Results for crystals of space group P3m1: band gaps

Here the calculated band gaps are shown for 18 crystals of space group P3m1. The values come from G0W0@PBEsol calculations carried out in VASP. The calculations start from structures that were relaxed earlier with PBEsol. No calculation is involved in the mean atomic mass, which is obtained from the formula.

```
crystal    mean atomic mass (u)  band gap (eV)
ScAlN2                     25.0          4.281
Sc2AlGaN4                  30.3          3.853
MgZnO2                     30.4          3.589
ScGaN2                     35.7          3.129
CaZnO2                     34.4          3.041
ScBN2                      20.9          2.953
MgZn2O3                    33.8          2.751
Zn3CdS4                    54.6          2.614
Al3InN4                    31.5          2.599
MgZn2Se3                   65.3          2.495
Al2GaInN4                  36.8          2.327
AlInP2                     50.9          2.070
GaAl3As4                   56.3          1.875
MgZnCdSe3                  73.2          1.846
B3AsP2                     28.2          1.659
MgCdHgTe3                 120.0          0.808
AlIn2As3                   80.2          0.804
CuSbS2                     62.4          0.300
```

Of the crystals in the table, ScAlN2 has the largest band gap, at 4.281 eV, and CuSbS2 has the smallest, at 0.300 eV. As a general tendency, the mean atomic mass and the band gap move in opposite directions: crystals whose mean atomic mass is higher usually have a smaller band gap. B3AsP2 and Zn3CdS4 are one counterexample. The mean atomic mass of Zn3CdS4 (54.6 u) is higher than that of B3AsP2 (28.2 u), but the band gap of Zn3CdS4 (2.614 eV) is larger than that of B3AsP2 (1.659 eV). The 4 crystals that contain scandium have a mean band gap of 3.554 eV, against 2.056 eV for the rest.